**Density and density of states near the Fermi level for crystals that contain rhenium**

We calculated the density and density of states near the Fermi level of 14 crystals that contain rhenium with optB88-vdW, using CP2K 2026.2, and the results are listed below. The mean atomic mass column is not computed by the method. It is fixed by the formula of each crystal.

```
crystal,structure,density (g/cm³),DOS within 0.2 eV of the Fermi level (states/eV per atom),mean atomic mass (u)
ReMoTe4,Cm,8.042,0.438,132.09
Ta2ReW3,Cmm2,18.446,0.541,183.27
ReO3,ReO3 type,7.310,0.222,58.55
ReMoS4,R3m,6.144,0.684,68.40
ReTe2,P6_3/mmc,8.784,0.737,147.14
NbReSe2S2,P-6m2,6.716,0.763,83.53
ReTeS,P6_3mc,8.846,0.877,115.29
TaReTe2S2,P3m1,8.302,0.875,114.41
TaReSe4,P-6m2,8.598,0.764,113.84
ReW2S6,Cm,7.588,0.537,82.92
ReMoSe4,Cm,7.764,0.482,99.67
ReTeS,R3m,8.863,0.925,115.29
ReSnSe4,P-6m2,7.140,0.568,103.47
ReWSe2S2,P-6m2,8.387,0.454,98.69
```

Among these crystals, Ta2ReW3 has the highest density (18.446 g/cm³) and ReMoS4 the lowest (6.144 g/cm³). Crystals with a higher density tend to have a higher mean atomic mass as well, though not in every case. The tendency does not hold for TaReSe4 and ReMoTe4. The density of TaReSe4 is 8.598 g/cm³ and that of ReMoTe4 is 8.042 g/cm³, but the mean atomic mass of TaReSe4 (113.84 u) is lower than that of ReMoTe4 (132.09 u). ReMoTe4 is less dense than TaReSe4 even though its atoms are heavier. The reason is that they take up more room: 27.27 Å³ per atom against 21.99 Å³. Crystals that contain tantalum (3 of them) have a mean density of 11.782 g/cm³, whereas the other crystals average 7.780 g/cm³.